## Values of volume per atom and minimum direct gap in a set of crystals that contain nitrogen

For 12 crystals that contain nitrogen, the volume per atom and minimum direct gap were calculated with RPBE using SIESTA 5.4.2, and the results are collected below. The listed mean atomic mass derives from composition alone, not from the calculations.

| crystal | mean atomic mass (u) | volume per atom (Å³) | minimum direct gap (eV) |
|---|---|---|---|
| BN (wurtzite) | 12.4 | 6.025 | 8.3 |
| AlBN2 (P3m1) | 16.5 | 8.428 | 5.0 |
| AlN (wurtzite) | 20.5 | 10.750 | 4.1 |
| AlN (rock salt) | 20.5 | 8.513 | 5.5 |
| ScAlN2 (I4_1/amd) | 25.0 | 10.302 | 1.1 |
| ScN (P6_3/mmc) | 29.5 | 13.846 | 1.2 |
| ScAlGaN3 (Imm2) | 30.6 | 10.227 | 2.0 |
| Sc3InN4 (P4/mmm) | 38.2 | 12.226 | 0.4 |
| Sc3In2N5 (C2/m) | 43.5 | 12.473 | 1.6 |
| AlIn2N3 (Cmc2_1) | 49.8 | 14.383 | 0.9 |
| YN (rock salt) | 51.5 | 15.072 | 0.7 |
| Hf2SN2 (P6_3/mmc) | 83.4 | 14.633 | 2.0 |

A larger minimum direct gap mostly goes with a smaller volume per atom, though not in every case. Exceptions exist. One is Hf2SN2, whose minimum direct gap of 2.0 eV is larger than the 0.4 eV of Sc3InN4, while its volume per atom of 14.633 Å³ is larger than the 12.226 Å³ of Sc3InN4. A further departure occurs for Sc3In2N5 and ScAlN2: although Sc3In2N5 has a larger minimum direct gap (1.6 eV versus 1.1 eV), its volume per atom (12.473 Å³) is larger than that of ScAlN2 (10.302 Å³). The 5 crystals that contain scandium have a mean minimum direct gap of 1.3 eV, the others one of 3.8 eV.